# Calculated band gap, electron affinity and ionisation energy for films that contain silicon

I ran LDA calculations in VASP 6.6.1 on 9 films that contain silicon to get their band gap, electron affinity and ionisation energy. The table gives the results.

```
crystal,crystal structure,film,band gap (eV),electron affinity (eV),ionisation energy (eV)
Si2Ge3Sn(11-20),P3m1,"8.0 Å, H-capped",1.094,3.5,4.64
Si3Ge(100),C2/m,"12.6 Å, H-capped",0.737,4.0,4.76
SiGe2(100),Pmn2_1,"5.9 Å, H-capped",1.412,3.4,4.78
SiPbC2(11-20),P3m1,3.4 Å,0.592,4.5,5.07
MgSiAs2(110),I-42d,10.5 Å,0.909,4.5,5.38
ZrSi3O8(100),Cmmm,8.9 Å,1.919,5.1,7.02
TiSiO4(010),Cmmm,12.5 Å,1.000,7.0,7.96
SnSiO4(100),P-42_1m,6.7 Å,1.963,6.0,7.99
SiGeO4(100),Pmn2_1,5.5 Å,2.966,5.3,8.31
```

- In this set the electron affinity is smallest for SiGe2(100) (3.4 eV) and largest for TiSiO4(010) (7.0 eV).
- Crystals with a larger electron affinity mostly have a higher ionisation energy as well, though not without exceptions.
- An exception I find is TiSiO4(010), whose electron affinity (7.0 eV) is larger than that of SiGeO4(100) (5.3 eV) while its ionisation energy (7.96 eV) is lower than that of SiGeO4(100) (8.31 eV).
- Mean electron affinity: 5.8 eV over the 4 crystals that contain oxygen, 4.0 eV over the rest.